Computed band gap, electron affinity and ionisation energy for films with (110) faces

You'll find 13 films with (110) faces listed below together with their band gap, electron affinity and ionisation energy, each calculated with HSE03 using VASP 6.6.1. For the geometries, I used structures that had been relaxed with r2SCAN beforehand.

```
crystal        crystal structure    film  band gap (eV)  electron affinity (eV)  ionisation energy (eV)
TlPbI3(110)                 Cmcm   4.4 Å          2.156                   4.350                    6.51
Si2GeC(110)                I-42d   3.5 Å          1.119                   4.096                    5.21
InSb(110)            zinc blende   4.6 Å          1.507                   3.584                    5.09
Sn4PbSe5(110)             I4/mmm  12.0 Å          0.910                   3.376                    4.29
CuInS2(110)                I-42d   3.9 Å          2.250                   3.696                    5.95
GaCuTe2(110)               I-42d   4.2 Å          1.907                   3.546                    5.45
BAs(110)             zinc blende   8.5 Å          1.038                   4.527                    5.57
ZnSnSb2(110)               I-42d   8.9 Å          0.443                   4.329                    4.77
ZnO(110)               rock salt   9.1 Å          1.299                   4.694                    5.99
AlP(110)             zinc blende   9.7 Å          1.574                   4.505                    6.08
BSb(110)             zinc blende   3.7 Å          1.333                   3.908                    5.24
ZrSnS4(110)                 Imma  10.3 Å          1.766                   4.915                    6.68
ZrCoBi(110)         half-Heusler   4.4 Å          0.556                   3.486                    4.04
```

- Of all the crystals here, CuInS2(110) has the largest band gap (2.250 eV) and ZnSnSb2(110) the smallest (0.443 eV).
- Broadly, the larger the band gap, the higher the ionisation energy, though the rule is not strict.
- Take InSb(110) and BAs(110), which do not fit: the band gap of InSb(110) is larger (1.507 eV, against 1.038 eV for BAs(110)), whilst its ionisation energy is lower (5.09 eV, against 5.57 eV).